Let's start with the table. It holds the layer spacing and mean nearest-neighbour distance of 10 sheets that contain tungsten, all computed with PET-OMat-S+D3(BJ) in UPET.

\begin{tabular}{lrrr}
\hline
crystal & form & layer spacing (Å) & mean nearest-neighbour distance (Å) \\
\hline
WS2 & turned 180°, S over W & 6.160 & 2.409 \\
HfW2O8 & 3 layers & 6.213 & 1.825 \\
WMoSe3S & 3 layers & 6.357 & 2.469 \\
W2Se3S & 2 layers & 6.410 & 2.471 \\
WMoSe2S2 & 3 layers & 6.309 & 2.442 \\
W3TeS5 & 2 layers & 6.446 & 2.440 \\
WTeS & parallel, S over Te & 7.043 & 2.524 \\
WS3 & 3 layers & 5.481 & 2.225 \\
W2SeS3 & 2 layers & 6.283 & 2.427 \\
Cu2WSe2S2 & 2 layers & 5.159 & 2.294 \\
\hline
\end{tabular}

If you scan the layer spacing column, the top value belongs to WTeS with 7.043 Å and the bottom value to Cu2WSe2S2 with 5.159 Å. Roughly speaking, the crystals that have the larger mean nearest-neighbour distance are also the ones with the larger layer spacing, though there are exceptions. One pair that breaks the pattern is WMoSe3S and W3TeS5. The mean nearest-neighbour distance of WMoSe3S is 2.469 Å and that of W3TeS5 is 2.440 Å, yet the layer spacing of WMoSe3S, 6.357 Å, is smaller than the 6.446 Å of W3TeS5. Comparing Cu2WSe2S2 with HfW2O8 likewise goes against the trend. With 2.294 Å, Cu2WSe2S2 has a larger mean nearest-neighbour distance than HfW2O8 at 1.825 Å, but Cu2WSe2S2 ends up with a layer spacing of 5.159 Å, which is smaller than the 6.213 Å we get for HfW2O8.